**Computed distance to the site's neighbours and change in volume per atom of point defects in crystals that contain nitrogen**

We run UPET 0.3.1 with PET-OMAD-S on 9 point defects in crystals that contain nitrogen and report their calculated distance to the site's neighbours and change in volume per atom in the table.

```
crystal       crystal structure                                            defect  mean distance to neighbours (Å)  change in volume (%)
NbN                   NiAs type                                             25% P                            2.546                  11.5
Ti3VC2N2                    R3m                                           12.5% S                            2.313                   3.1
AlGa2InAs2N2               Pmm2                                            25% Hg                            2.288                   2.8
MoN                    P6_3/mmc                        In-doped, cell of 32 atoms                            2.319                   1.8
Sc3AlIn2N6                 C2/m                                           8.33% C                            2.215                   1.0
GaN                      Cmc2_1  25% C, +1.2% biaxial strain in the (11-20) plane                            1.990                   0.8
ZrHf6N7                    C2/m                                           7.14% C                            2.237                   0.5
NbW2CN2                      Cm                                          16.7% Ta                            2.203                   0.0
Al2Ga4P5N                    C2                        Zn-doped, cell of 36 atoms                            2.069                   0.0
```

Crystals with a larger distance to the site's neighbours mostly have a larger change in volume per atom as well. NbW2CN2 with 16.7% Ta and GaN with 25% C run against this tendency: NbW2CN2 with 16.7% Ta has the larger distance to the site's neighbours of the two (2.203 Å against 1.990 Å), yet its change in volume per atom, 0.0 %, is smaller than that of GaN with 25% C, 0.8 %.